Films that contain tantalum: work function and density of states near the Fermi level

We calculate the work function and density of states near the Fermi level of 20 films that contain tantalum with LDA, using VASP, and collect the results in the table below. We take the structures from an earlier relaxation with PBEsol.

```
crystal            crystal structure                     film  work function (eV)  DOS within 0.2 eV of the Fermi level (states/eV per atom)
TaNbN(100)                    P4/nmm                    4.7 Å               4.087                                                      0.803
TiTaSi2Ge2(100)                   C2                   10.6 Å               4.540                                                      0.505
TaNbW2Mo2(010)                  Amm2                    9.0 Å               4.856                                                      0.722
Ti4Ta2Ni3(111)                     –  10 Å, Ta at the surface               3.741                                                      1.889
Ta2Nb2PN3(10-10)                   –   10 Å, P at the surface               5.162                                                      0.470
TaMo(010)                       Cmmm                   13.8 Å               4.904                                                      0.762
TaMn2Al(110)                 Heusler                    6.3 Å               4.956                                                      1.092
TiTaSi4(110)                       –   8 Å, Si at the surface               4.461                                                      0.555
Ta3Si2Ge4(001)                  C222                   20.0 Å               4.606                                                      0.557
TaNbW(001)                         –  10 Å, Ta at the surface               4.313                                                      1.123
TaCo3(0001)                     R-3m                   16.4 Å               5.290                                                      1.312
Ta2W(110)                          –   14 Å, W at the surface               4.970                                                      1.138
Ta2NbC3(10-10)                 P-3m1                    8.2 Å               4.503                                                      0.381
TaMo3N4(10-10)                     –    7 Å, N at the surface               4.859                                                      0.565
Ta3Mo9C4N8(10-10)                  –    7 Å, C at the surface               5.041                                                      0.520
TaSi2(0001)                   P6_222                    8.7 Å               4.426                                                      0.742
TaNb2C3(001)                  I4/mmm                    6.7 Å               3.764                                                      0.393
Ta2Mo(110)                         –  14 Å, Mo at the surface               4.717                                                      1.164
Ta2Mo5(001)                        –  11 Å, Ta at the surface               4.291                                                      0.979
TaWMo(100)                      I4mm                    9.5 Å               4.468                                                      0.957
```

Sorting by density of states near the Fermi level does not bring the work function values into any clear order. Of all crystals in the table, TaCo3(0001) has the largest work function (5.290 eV) and Ti4Ta2Ni3(111) the smallest (3.741 eV).